Summary of elastic constant C12, longitudinal speed of sound and elastic constant C44 for crystals that contain copper

Listed below are 9 crystals that contain copper together with their elastic constant C12, longitudinal speed of sound and elastic constant C44. These values were obtained from PET-OMat-S calculations in UPET 0.3.1. It should be kept in mind that the mean atomic mass follows from the composition and was not calculated.

| crystal | structure | C12 (GPa) | mean atomic mass (u) | longitudinal speed of sound (km/s) | C44 (GPa) |
|---|---|---|---|---|---|
| Al4Ni3Cu | P4/mmm | 46.40 | 43.44 | 6.4 | 112.71 |
| In4NiCu | I422 | 59.41 | 96.92 | 3.3 | 12.10 |
| Al2Ni2Cu3 | R3m | 96.68 | 51.71 | 5.4 | 53.65 |
| Li2CoCuO4 | I-4m2 | 86.55 | 25.04 | 6.6 | 82.19 |
| CuAuBiSb | P3m1 | 68.99 | 147.81 | 3.0 | 18.61 |
| Co2Cu2AsP | P4mm | 155.94 | 58.48 | 4.9 | 13.30 |
| Al3CuAs2S2 | P-4m2 | 28.58 | 44.81 | 5.9 | 48.50 |
| ScAlCdCu | F-43m | 70.03 | 61.97 | 4.6 | 57.90 |
| CoNiCuMo | I-4m2 | 201.36 | 69.28 | 5.7 | 103.73 |

At 112.71 GPa, the elastic constant C44 of Al4Ni3Cu is the highest in this set. That of In4NiCu, at 12.10 GPa, is the lowest. In general, crystals with a higher longitudinal speed of sound also have a higher elastic constant C44, although the relation is not strict. The tendency is not followed by Al3CuAs2S2 and ScAlCdCu. Here Al3CuAs2S2 has the higher longitudinal speed of sound, 5.9 km/s compared with 4.6 km/s, while its elastic constant C44 of 48.50 GPa is lower than the value of 57.90 GPa for ScAlCdCu.

These results do not indicate whether each crystal can actually be made, and some of the crystals exist only on paper.